Gap between filled and empty levels and maximum atomic spin moment across a set of carbon-doped crystals

Below are gap between filled and empty levels and maximum atomic spin moment for 13 carbon-doped crystals. Every value is a calculated result. The calculations used r2SCAN and were run in the unnamed plane-wave code.

```
crystal       crystal structure                            defect  gap between filled and empty levels (eV)  max. spin moment of an atom (μB)
SiGe5N8                      Cc         C-doped, cell of 28 atoms                                     1.768                               0.5
Ge3N4                    P6_3/m         C-doped, cell of 42 atoms                                     1.713                               0.5
Si3N4                    P6_3/m         C-doped, cell of 42 atoms                                     1.680                               0.4
BN                            –  C-doped, sheet, cell of 32 atoms                                     1.272                               0.2
Hf3Ge3N8                   Imm2         C-doped, cell of 28 atoms                                     0.598                               0.4
Ca3LiMgB3N6                R-3m         C-doped, cell of 28 atoms                                     0.480                               0.2
Al3GaIn2N6                 P3m1         C-doped, cell of 36 atoms                                     0.242                               0.4
ScAlGa2In2N6                 Cm         C-doped, cell of 36 atoms                                     0.188                               0.4
Al2Ga3InN6                   Cm         C-doped, cell of 36 atoms                                     0.177                               0.3
Na4HgP2                    R-3m         C-doped, cell of 28 atoms                                     0.000                               0.5
Mg3BN3                   P4/mmm         C-doped, cell of 56 atoms                                     0.000                               0.4
Al5GaN6                    P3m1         C-doped, cell of 48 atoms                                     0.000                               0.4
NiO                   rock salt         C-doped, cell of 32 atoms                                     0.000                               1.7
```

Knowing the maximum atomic spin moment of a crystal in this table says little about its gap between filled and empty levels. Consider the 3 crystals that contain germanium. Their gap between filled and empty levels averages 1.360 eV. The remaining crystals average 0.404 eV.